**Results for point defects in crystals that contain silicon: distance to the site's neighbours and change in volume per atom**

For 11 point defects in crystals that contain silicon, the distance to the site's neighbours and change in volume per atom were calculated with PET-MAD-S 1.6 in UPET. The values are collected in the following table.

| crystal | crystal structure | defect | mean distance to neighbours (Å) | change in volume (%) |
|---|---|---|---|---|
| SiGe3 | P-4m2 | B-doped, cell of 32 atoms | 2.14 | −2.77 |
| NbSiC2 | Pm | 20% Ta | 2.15 | −0.15 |
| SiSn2C | P-4m2 | Ga-doped, cell of 32 atoms | 2.27 | −1.76 |
| LaCuSi | P6_3/mmc | Ga-doped, cell of 24 atoms | 2.49 | 0.45 |
| Pd2Si | P-62m | 16.7% Ga | 2.54 | 1.07 |
| Si9Ge5 | C2 | 11.1% Mg | 2.58 | 3.92 |
| Ta5Si3 | I4/mcm | Ge-doped, cell of 32 atoms | 2.61 | 0.41 |
| Si3Ge | Cmcm | Bi-doped, +2.4% biaxial strain in the (010) plane, cell of 32 atoms | 2.64 | 1.29 |
| SiGe | Cm | 6.67% Bi | 2.67 | 2.45 |
| Ti2SiGe | C2/m | 25% As | 2.88 | 2.14 |
| MoSi | P2_13 | 6.25% Bi | 2.90 | 2.84 |

- Crystals with a larger distance to the site's neighbours tend to have a larger change in volume per atom as well.
- The comparison of Ti2SiGe with 25% As with Si9Ge5 with 11.1% Mg departs from the trend: the distance to the site's neighbours is 2.88 Å for Ti2SiGe with 25% As and 2.58 Å for Si9Ge5 with 11.1% Mg, but the change in volume per atom is 2.14 % and 3.92 %, so Ti2SiGe with 25% As has the smaller value.
- Although the distance to the site's neighbours of Si9Ge5 with 11.1% Mg (2.58 Å) is close to that of Ge-doped Ta5Si3 (2.61 Å), their change in volume per atom differs clearly: 3.92 % against 0.41 %.